## Maximum shift of a host atom and defect formation energy for point defects in crystals that contain aluminium

This table holds calculated maximum shift of a host atom and defect formation energy for 7 point defects in crystals that contain aluminium. The method is MACE-MPA-0, and the program is MACE 0.3.16.

| crystal | crystal structure | defect | max. shift of a host atom (Å) | defect formation energy (eV) |
|---|---|---|---|---|
| Al2CoRh | P4/mmm | Rh-on-Co antisite, cell of 32 atoms | 0.04 | −0.963 |
| Al3Fe2 | I4/mmm | Fe vacancy, cell of 24 atoms | 0.11 | 0.743 |
| MnAlGe | P4/nmm | Ge vacancy, cell of 23 atoms | 0.16 | 2.217 |
| Al2SbAs | R3m | Sb-on-Al antisite (next to 1 As and 3 Sb), cell of 28 atoms | 0.24 | 1.397 |
| Al2PN | P3m1 | P-on-Al antisite (3-fold site), cell of 36 atoms | 0.60 | 3.161 |
| GaAlN2 | P3m1 | Al interstitial, cell of 37 atoms | 1.19 | 5.275 |
| Al2CdS4 | spinel | Al interstitial, cell of 29 atoms | 1.80 | 2.807 |

A higher defect formation energy tends to go with a larger maximum shift of a host atom. Compare the Ge vacancy in MnAlGe with the Sb-on-Al antisite in Al2SbAs. With 2.217 eV, the Ge vacancy in MnAlGe has the higher defect formation energy (against 1.397 eV), yet its maximum shift of a host atom of 0.16 Å is smaller than the 0.24 Å of the Sb-on-Al antisite in Al2SbAs. Of all entries, the Al interstitial in Al2CdS4 has the largest maximum shift of a host atom (1.80 Å) and the Rh-on-Co antisite in Al2CoRh the smallest (0.04 Å). All defects are neutral, with energies referring to atoms exchanged with the pure elements.